Computed lattice parameter c, density of states near the Fermi level and mean nearest-neighbour distance: crystals of space group I4/mmm that contain arsenic

This table holds calculated lattice parameter c, density of states near the Fermi level and mean nearest-neighbour distance of 8 crystals of space group I4/mmm that contain arsenic. Method: LDA, program: VASP 6.6.1. Unlike the other columns, mean atomic mass needs no calculation beyond the formula.

```
crystal	mean atomic mass (u)	c (Å)	DOS within 0.2 eV of the Fermi level (states/eV per atom)	mean nearest-neighbour distance (Å)
MoAs2	82	8.37	0.68	2.721
NbAs2	81	8.44	0.46	2.736
TaAs2	110	8.45	0.43	2.742
SrPd2As2	90	10.14	0.37	2.669
LaPd2As2	100	10.31	0.31	2.653
WAs2	111	10.98	0.64	2.639
BaRu2As2	98	11.94	0.33	2.600
BaRh2As2	99	12.72	0.61	2.609
```

Where the lattice parameter c is larger, the mean nearest-neighbour distance is usually smaller. TaAs2 does not fit this trend. Its lattice parameter c is larger than that of MoAs2 (8.45 Å against 8.37 Å), yet its mean nearest-neighbour distance is larger (2.742 Å against 2.721 Å). Lattice parameter c ranges from 8.37 Å for MoAs2 to 12.72 Å for BaRh2As2.